Crystals that contain tin, computed maximum zone-centre phonon frequency without LO shift, minimum direct gap and birefringence

This entry records calculated maximum zone-centre phonon frequency without LO shift, minimum direct gap and birefringence for 11 crystals that contain tin. All values were obtained with PBEsol as implemented in the unnamed plane-wave code.

```
crystal    structure  max. phonon at Γ, no LO shift (cm⁻¹)  minimum direct gap (eV)  birefringence, extraordinary less ordinary index
SnSiO4           I-4                                   932                     3.54                                            0.0184
BaZr2SnO6      I-42m                                   777                     2.64                                            0.0288
Ba2ZrSnO6      Fm-3m                                   770                     4.21                                            0.0000
HfGe2SnO8        I-4                                   766                     2.39                                           −0.0511
Ba2TiSnO6      Fm-3m                                   751                     3.07                                            0.0000
Hf3SnO8        P-43m                                   709                     3.97                                            0.0000
TiSn3O8        I-42m                                   707                     2.06                                           −0.1049
CaSnF6         Fm-3m                                   610                     5.65                                            0.0000
Ba2SnO4       I4/mmm                                   601                     3.16                                            0.0366
Na2BeSnS4        I-4                                   537                     2.29                                            0.0165
SnS2           Fd-3m                                   315                     1.16                                            0.0000
```

Ba2SnO4 shows the highest birefringence, 0.0366, whereas TiSn3O8 shows the lowest, -0.1049. Comparing the minimum direct gap with the birefringence across the table reveals no clear pattern.